Here are 13 crystals of space group Fm-3m with their bulk modulus, Young's modulus and minimum optical phonon frequency. The values come from MACE-MPA-0 calculations run in MACE 0.3.16.

| crystal | bulk modulus (GPa) | Young's modulus (GPa) | min. optical phonon at Γ (cm⁻¹) |
|---|---|---|---|
| Ba2HfRuO6 | 166.8 | 217.8 | 112.8 |
| Mg7Mn | 43.4 | 51.2 | 104.2 |
| AlFe6SnC2 | 201.3 | 277.9 | 81.1 |
| La2MnGa6 | 60.1 | 101.2 | 73.1 |
| Ba2ZrSnO6 | 140.7 | 209.2 | 41.7 |
| FePb2H6 | 58.7 | 18.6 | 36.8 |
| Ca6AuSiN2 | 55.6 | 86.0 | 16.9 |
| NaTa2BiO6 | 192.2 | 191.6 | -93.0 |
| BaSrRu2O6 | 164.8 | 162.8 | -129.0 |
| BaCaHf2O6 | 166.3 | 240.7 | -177.8 |
| SrCaNb2O6 | 181.5 | 189.2 | -180.4 |
| LaYGa2O6 | 189.3 | 248.2 | -274.5 |
| NaNdZr2O6 | 167.7 | 206.1 | -276.1 |

The highest Young's modulus belongs to AlFe6SnC2 (277.9 GPa), the lowest to FePb2H6 (18.6 GPa). There is a rough trend. A higher bulk modulus usually comes with a higher Young's modulus. Compare NaTa2BiO6 and BaCaHf2O6: NaTa2BiO6 has a bulk modulus of 192.2 GPa and BaCaHf2O6 one of 166.3 GPa, so NaTa2BiO6 has the higher bulk modulus. Its Young's modulus is lower, though: 191.6 GPa for NaTa2BiO6, 240.7 GPa for BaCaHf2O6. The same thing happens with SrCaNb2O6 and Ba2ZrSnO6. With 181.5 GPa, SrCaNb2O6 has the higher bulk modulus (against 140.7 GPa for Ba2ZrSnO6), but its Young's modulus is lower: 189.2 GPa against 209.2 GPa. 8 of the crystals contain oxygen. Their Young's modulus averages 208.2 GPa, while the others come to 107.0 GPa.

Reading the table: any negative frequency is really an imaginary frequency, and it tells us the structure isn't stable in this arrangement.